In this example, 11 crystals of space group R3m are compared. Their band gaps were calculated with rSCAN, using GPAW 26.7.0. The structures were not relaxed in these calculations. They had already been relaxed with PBEsol. The mean atomic mass is not calculated in the same way as the other columns. It is obtained from the formula alone.

```
crystal  band gap (eV)  mean atomic mass (u)
InCuTeS           0.00                  84.5
Al2PN             0.00                  24.7
GaInP2            1.12                  61.6
NaBiSe2           1.45                  97.5
KClO3             5.45                  24.5
Al2O3             4.98                  20.4
Cu2SeBr           0.00                  71.5
KS3Cl             1.61                  34.1
In2CS             0.00                  68.4
MgZnO2            2.21                  30.4
Ga2AsP            1.48                  61.3
```

It can be seen that band gap and mean atomic mass mostly run in opposite directions: the crystals with a larger band gap usually have a lower mean atomic mass. The trend does not hold everywhere. Compared with Al2PN, NaBiSe2 has a larger band gap (1.45 eV against 0.00 eV), but its mean atomic mass is higher (97.5 u against 24.7 u). A mean band gap of 4.21 eV is found for the 3 crystals that contain oxygen, and one of 0.71 eV for all the others.